We calculate the maximum atomic spin moment, maximum shift of a host atom, outward shift of the neighbours and defect formation energy of 7 point defects in crystals that contain selenium with PBE in Quantum ESPRESSO, and the table below gives the results.

```
crystal     crystal structure                                             defect  max. spin moment of an atom (μB)  max. shift of a host atom (Å)  mean outward shift of neighbours (Å)  defect formation energy (eV)
Cr2TeSe                 P-3m1                Te-on-Se antisite, cell of 32 atoms                               3.7                          0.104                                 0.095                         0.532
NaCrSe2                  R-3m                       Se vacancy, cell of 27 atoms                               3.2                          0.152                                 0.152                         2.695
NaCrSeS                   R3m                        S vacancy, cell of 27 atoms                               3.1                          0.166                                 0.164                         3.093
LiCrSeS                   R3m                        S vacancy, cell of 27 atoms                               3.1                          0.328                                 0.242                         3.005
La3CuGeSe7               P6_3  Ge-on-Se antisite (site 1 of 3), cell of 24 atoms                               0.4                          0.118                                -0.022                         2.988
TaCu3Se4                P-43m                Cu-on-Ta antisite, cell of 32 atoms                               0.2                          0.057                                -0.039                         4.014
La2Se2S                 P-6m2                       Se vacancy, cell of 34 atoms                               0.1                          1.247                                 0.218                         2.199
```

We see maximum shift of a host atom and outward shift of the neighbours move together in most rows: a crystal with a larger maximum shift of a host atom usually has a larger outward shift of the neighbours. The Ge-on-Se antisite in La3CuGeSe7 and the Te-on-Se antisite in Cr2TeSe go against this tendency. The maximum shift of a host atom of the Ge-on-Se antisite in La3CuGeSe7 is larger (0.118 Å against 0.104 Å), yet its outward shift of the neighbours is smaller (-0.022 Å against 0.095 Å).

The Se vacancy in La2Se2S has the largest maximum shift of a host atom in the table, 1.247 Å, and the Cu-on-Ta antisite in TaCu3Se4 has the smallest maximum shift of a host atom, 0.057 Å. For the remaining crystals the mean maximum shift of a host atom is 0.108 Å, while for the 3 that contain sulfur it is 0.580 Å.